## Computed surface energy, maximum atomic spin moment and band gap for films that contain bromine

I calculated the surface energy, maximum atomic spin moment and band gap of 6 films that contain bromine with PBEsol in VASP and list the results in the table below.

| crystal | crystal structure | film | surface energy (J/m²) | max. spin moment of an atom (μB) | band gap (eV) |
|---|---|---|---|---|---|
| MnSbS2Br(010) | C2/m | 3.8 Å | 0.254 | 4.3 | 1.1 |
| Cs2ScCoBr6(10-10) | P-3m1 | 13.1 Å | 0.102 | 1.9 | 0.9 |
| KTiPBr(11-20) | R3m | 3.8 Å | 0.341 | 0.8 | 0.3 |
| RbCuBr3(010) | Pbcn | 12.2 Å | 0.092 | 0.4 | 0.0 |
| Rb2OsBr6(111) | Fm-3m | 6.0 Å | 0.075 | 1.4 | 0.0 |
| PaBr4(101) | I4_1/amd | 5.9 Å | 0.021 | 1.0 | 0.0 |

KTiPBr(11-20) shows the highest surface energy in the table, 0.341 J/m², while PaBr4(101) shows the lowest, 0.021 J/m². Crystals with a larger band gap tend to have a higher surface energy as well. Compare MnSbS2Br(010) and KTiPBr(11-20). The band gap of MnSbS2Br(010) is larger (1.1 eV against 0.3 eV), but its surface energy is lower (0.254 J/m² against 0.341 J/m²), contrary to the tendency.